# Calculated lattice parameter a, density and formation energy: crystals of space group P3m1 that contain carbon

The lattice parameter a, density and formation energy in the following table are calculated values. They were obtained with AM05 in VASP for 12 crystals of space group P3m1 that contain carbon.

| crystal | a (Å) | density (g/cm³) | formation energy (eV/atom) |
|---|---|---|---|
| GeSnPbC | 3.48 | 7.64 | 0.761 |
| VGeSnC | 3.42 | 5.93 | 0.719 |
| Ge3C | 3.62 | 5.53 | 0.560 |
| TiGeSnC | 3.38 | 5.69 | 0.501 |
| Si2Ge3C | 3.72 | 4.30 | 0.409 |
| SnGeSiC | 3.72 | 5.19 | 0.396 |
| TaSiC2 | 3.20 | 8.02 | -0.008 |
| NbAlPC | 3.69 | 4.28 | -0.056 |
| WMoSiC | 2.95 | 10.84 | -0.121 |
| NbMoSiC | 2.97 | 7.35 | -0.246 |
| NbAlCN | 3.22 | 4.90 | -0.402 |
| NbVBC | 3.22 | 6.76 | -0.560 |

Of all crystals in the table, WMoSiC has the highest density (10.84 g/cm³), and NbAlPC has the lowest density (4.28 g/cm³). Crystals with a higher density tend to have a smaller lattice parameter a. Not every pair fits. Take GeSnPbC (density 7.64 g/cm³, lattice parameter a 3.48 Å) and NbAlCN (density 4.90 g/cm³, lattice parameter a 3.22 Å): GeSnPbC has the higher density, yet its lattice parameter a is larger.